### Maximum atomic spin moment and gap between filled and empty levels for a set of point defects in crystals that contain hafnium

Here you will find 16 point defects in crystals that contain hafnium with their maximum atomic spin moment and gap between filled and empty levels, each value calculated using r2SCAN as implemented in the unnamed code. The geometries used here come from an earlier relaxation with PBE, not with the method that produced the tabulated values.

```
crystal     crystal structure                                      defect  max. spin moment of an atom (μB)  gap between filled and empty levels (eV)
HfZn2SnO6                  R3                Hf vacancy, cell of 39 atoms                             0.488                                     0.000
HfO2                   P2_1/c                Hf vacancy, cell of 23 atoms                             0.812                                     0.000
Ba3HfTi2O9               Pmm2  Ba vacancy (site 2 of 2), cell of 29 atoms                             0.408                                     0.000
HfGeO4                   Cmmm                Hf vacancy, cell of 47 atoms                             0.606                                     0.000
Hf3TiO8                 I-42m  Hf vacancy (8-fold site), cell of 23 atoms                             0.402                                     0.000
ZrHfSi2O8                  Pm  Si vacancy (site 2 of 2), cell of 23 atoms                             1.214                                     0.129
ZrHfGe2O8                 I-4                  Bi-doped, cell of 24 atoms                             0.164                                     0.176
MgHfSi2O7                  C2                  Al-doped, cell of 33 atoms                             0.354                                     0.670
Zr4HfO10                 I4/m                   V-doped, cell of 60 atoms                             0.948                                     0.750
ZrHfTi2O8                 I-4  Ti vacancy (site 2 of 2), cell of 23 atoms                             0.713                                     0.779
Zr3HfO8                  Pmm2                   V-doped, cell of 48 atoms                             0.769                                     0.970
ZrHf3O8                    P1                   P-doped, cell of 24 atoms                             0.386                                     1.143
Hf2SiSnO8               I-4m2                Si vacancy, cell of 47 atoms                             0.732                                     1.185
Ba2SrHf3O9               Cmmm                   N-doped, cell of 30 atoms                             0.650                                     1.361
Ba2HfTiO6                Amm2                   N-doped, cell of 40 atoms                             0.623                                     1.411
HfSiO4               I4_1/amd                   N-doped, cell of 36 atoms                             0.534                                     1.458
```

There is no clear trend linking the maximum atomic spin moment to the gap between filled and empty levels in this set.